Films with (100) faces compared by electron affinity and band gap

We calculated the electron affinity and band gap of 10 films with (100) faces with rSCAN, using GPAW 26.7.0, and collected the results in the table below. The geometries come from an earlier relaxation with PBE.

| crystal | crystal structure | film | electron affinity (eV) | band gap (eV) |
|---|---|---|---|---|
| BaHCl(100) | P4/nmm | 4.4 Å | 1.53 | 4.407 |
| Ga2O3(100) | C2/m | 12.1 Å | 4.93 | 2.559 |
| GeO2(100) | Pbcn | 8.8 Å | 6.77 | 2.075 |
| LiAgF2(100) | Pmn2_1 | 9.4 Å | 4.76 | 1.528 |
| AlGa2P3(100) | Cmc2_1 | 5.8 Å | 4.55 | 1.463 |
| Al2GaAs2P(100) | I-4m2 | 8.0 Å | 4.20 | 1.427 |
| AlGa2As3(100) | Imm2 | 8.1 Å | 4.05 | 1.398 |
| Si4Ge(100) | C2/m | 11.3 Å, H-capped | 3.63 | 1.355 |
| GaIn2As2P(100) | I-4m2 | 8.4 Å | 4.09 | 1.183 |
| Te5Se(100) | P2 | 17.4 Å | 4.75 | 0.487 |

The electron affinity does not follow the band gap in any obvious way here. The band gap is largest for BaHCl(100) (4.407 eV) and smallest for Te5Se(100) (0.487 eV).